Transverse speed of sound, Poisson's ratio, estimated Vickers hardness and bulk modulus for crystals of space group Imm2: calculated values

For 14 crystals of space group Imm2, the transverse speed of sound, Poisson's ratio, estimated Vickers hardness and bulk modulus were calculated with PBEsol, using VASP 6.6.1, and are collected in the following table.

```
crystal,transverse speed of sound (km/s),Poisson's ratio,estimated Vickers hardness (GPa),bulk modulus (GPa)
In5Sb3As2,1.99,0.294,3.39,47.1
Al4BSb5,2.71,0.266,4.98,59.4
Ga2In3As5,2.39,0.277,4.76,60.2
Ga3Sb2P,2.64,0.248,5.54,60.5
Ga3SbAs2,2.65,0.241,5.73,60.7
Ga2InAs3,2.57,0.262,5.42,63.5
AlGaInAs3,2.67,0.272,5.30,65.2
Ga2InAs2P,2.76,0.261,5.90,68.6
Al2InAsP2,3.22,0.281,5.83,75.4
Al3As2P,3.55,0.272,6.26,77.0
Si9Ge,4.78,0.227,9.19,91.3
Al2InP2N,3.62,0.289,7.39,99.9
Ga2InN3,3.59,0.285,12.68,167.2
AlGaInN3,3.86,0.288,12.86,172.5
```

Of all crystals listed, In5Sb3As2 has the highest Poisson's ratio, at 0.294, and Si9Ge the lowest, at 0.227. No clear tendency is found when the bulk modulus is compared with the Poisson's ratio in this set. The mean Poisson's ratio is 0.279 among the 9 crystals that contain indium and 0.251 among the others.